Calculated effective electron mass and minimum direct gap of crystals of three elements

The table below lists the effective electron mass and minimum direct gap of 9 crystals of three elements, calculated with revTPSS in VASP 6.6.1. Before these calculations, all structures were relaxed with PBEsol. Unlike the other columns, the mean atomic mass is obtained from the formula rather than from the calculations.

| crystal | electron mass (mₑ) | minimum direct gap (eV) | mean atomic mass (u) |
|---|---|---|---|
| KSbF6 (P4_2/mcm) | 0.98 | 5.43 | 34 |
| ScInO3 (R3c) | 0.37 | 2.93 | 42 |
| Ca3PbO4 (C2/m) | 1.46 | 2.63 | 49 |
| Si7SnC8 (R3m) | 0.45 | 2.09 | 26 |
| AlIn2P3 (Imm2) | 0.12 | 1.52 | 58 |
| TiWO5 (Pmc2_1) | 0.99 | 1.11 | 45 |
| CsCu2F3 (Cmcm) | 1.47 | 1.08 | 53 |
| CsPd2O3 (R-3m) | 3.94 | 0.80 | 66 |
| ZnHgS2 (P6_3mc) | 0.08 | 0.59 | 83 |

The largest effective electron mass in the table belongs to CsPd2O3 (3.94 mₑ), the smallest to ZnHgS2 (0.08 mₑ). Here the minimum direct gap varies without clear regard to the effective electron mass.

Although the effective electron mass of KSbF6 (0.98 mₑ) is close to that of TiWO5 (0.99 mₑ), their minimum direct gap differs clearly: 5.43 eV against 1.11 eV. A mean effective electron mass of 1.69 mₑ is found for the 4 crystals that contain oxygen, compared with 0.62 mₑ for the rest.